Defect formation energy and gap between filled and empty levels in point defects in crystals that contain titanium

Below are 12 point defects in crystals that contain titanium. For each, the table gives defect formation energy and gap between filled and empty levels, calculated with PBE in VASP.

| crystal | crystal structure | defect | defect formation energy (eV) | gap between filled and empty levels (eV) |
|---|---|---|---|---|
| TiGeO4 | P-42_1m | O interstitial, cell of 25 atoms | 1.98 | 1.96 |
| TiPtSi | Pnma | Pt-on-Ti antisite, cell of 24 atoms | 1.85 | 0.00 |
| TiPbSb2 | R3m | Pb vacancy, cell of 27 atoms | 0.78 | 0.00 |
| ZrTiPb2O6 | Pmm2 | O vacancy (next to 2 Zr), cell of 29 atoms | 5.15 | 0.85 |
| ZrHfTi2O8 | I-4m2 | Ti vacancy (site 2 of 2), cell of 35 atoms | 14.34 | 0.19 |
| TiSiO4 | P-6m2 | O vacancy (next to 2 Si), cell of 35 atoms | 5.10 | 3.35 |
| Ti4Bi2O11 | C2/m | Bi vacancy, cell of 33 atoms | 6.14 | 0.30 |
| TiSiC2 | P3m1 | C vacancy (site 8 of 8), cell of 47 atoms | 1.19 | 0.00 |
| Ti5SiN8 | I-4 | N interstitial, cell of 29 atoms | 1.93 | 0.11 |
| TiGa2O5 | C2/c | O vacancy (site 3 of 3), cell of 31 atoms | 4.76 | 1.14 |
| ZrHfTi2Se8 | Pm | Ti vacancy (site 1 of 2), cell of 23 atoms | 4.51 | 0.09 |
| BaTiO3 | Amm2 | H interstitial, cell of 31 atoms | 1.17 | 0.00 |

The O vacancy in ZrTiPb2O6 and the O vacancy in TiSiO4 have nearly the same defect formation energy, 5.15 eV and 5.10 eV. Their gap between filled and empty levels differs clearly: 0.85 eV against 3.35 eV. There is a tendency here. Crystals with a higher defect formation energy mostly show a larger gap between filled and empty levels too. Not every crystal fits. The Ti vacancy in ZrHfTi2O8 has a higher defect formation energy than the O interstitial in TiGeO4 (14.34 eV against 1.98 eV), but a smaller gap between filled and empty levels (0.19 eV against 1.96 eV). Look also at the Bi vacancy in Ti4Bi2O11 and the O vacancy in TiSiO4. With 6.14 eV, the Bi vacancy in Ti4Bi2O11 has the higher defect formation energy of the two, while the O vacancy in TiSiO4 has 5.10 eV. In gap between filled and empty levels, though, the Bi vacancy in Ti4Bi2O11 comes out smaller, with 0.30 eV against 3.35 eV for the O vacancy in TiSiO4. Group the crystals by whether they contain oxygen. There are 7 that do, with a mean gap between filled and empty levels of 1.11 eV. The others have a mean of 0.04 eV.